Calculated distance to the site's neighbours and change in volume per atom of point defects in crystals that contain phosphorus

This table holds calculated distance to the site's neighbours and change in volume per atom for 10 point defects in crystals that contain phosphorus. The calculations used PBE and were run in ABINIT 10.8.3.

```
crystal    crystal structure                                            defect  mean distance to neighbours (Å)  change in volume (%)
Al4AsP3                 Amm2                                            25% Pb                             2.71                 10.04
LiHgP                    R3m     25% Se, +3% biaxial strain in the (111) plane                             2.83                  4.35
Al2Ga4PN5               P3m1                                             20% O                             1.99                  2.55
GaInAsP                 P3m1                                            25% Si                             2.52                  0.40
Al2PN                    R3m                                            25% Si                             1.77                 −3.30
GaAlP2                   R3m                                          14.3% Si                             2.30                 −0.92
GaInSbP                 P3m1  25% Si, −2.4% biaxial strain in the (0001) plane                             2.51                  1.23
GaBP2                  P-4m2                        Zn-doped, cell of 32 atoms                             2.30                 −0.61
AlGa5As5P               P3m1                                            20% Te                             2.74                  6.28
In4SbAsP2                R3m                                            25% Sn                             2.72                  2.68
```

Crystals with a larger distance to the site's neighbours mostly have a larger change in volume per atom as well. LiHgP with 25% Se and Al4AsP3 with 25% Pb go against this tendency. LiHgP with 25% Se has the larger distance to the site's neighbours of the two (2.83 Å against 2.71 Å). Yet its change in volume per atom is smaller: 4.35 % against 10.04 %. GaInAsP with 25% Si and Al2Ga4PN5 with 20% O also break the trend. The distance to the site's neighbours is larger for GaInAsP with 25% Si: 2.52 Å against 1.99 Å. The change in volume per atom of GaInAsP with 25% Si is nevertheless smaller than that of Al2Ga4PN5 with 20% O, at 0.40 % against 2.55 %. Al4AsP3 with 25% Pb and Al2PN with 25% Si mark the two ends of the change in volume per atom range. The value is 10.04 % for Al4AsP3 with 25% Pb and −3.30 % for Al2PN with 25% Si. Al4AsP3 with 25% Pb and In4SbAsP2 with 25% Sn are close in distance to the site's neighbours (2.71 Å, 2.72 Å) but not in change in volume per atom (10.04 %, 2.68 %).